**Computed values of net spin moments per atom for crystals that contain zirconium**

The table below contains 10 crystals that contain zirconium, together with their net spin moments per atom as calculated in VASP 6.6.1 with PBEsol. Prior to the calculations, each crystal structure had been relaxed with PBE. The mean atomic mass follows from the chemical formula alone and is not a result of the calculations.

```
crystal,structure,net moment per atom (μB),mean atomic mass (u)
ZrCr3N4,Cmmm,1.01,38
ZrMnInAu,P4mm,0.72,114
BaSrZrMnO6,Pmmm,0.30,47
Sr2ZrRuO6,P4/mmm,0.20,46
Zr2CrB2,P4/mbm,0.16,51
Zr6MnTe2,P-62m,0.16,95
Zr2Hf2NbVN6,P3m1,0.01,64
ZrFeH2,Cmmm,0.00,37
Zr2VCN2,Immm,0.00,46
Zr3VN4,Pm-3m,0.00,48
```

The mean atomic mass and the net spin moment per atom show no clear relation in this table. The mean net spin moment per atom is 0.00 μB for the 3 crystals that contain vanadium and 0.36 μB for the others.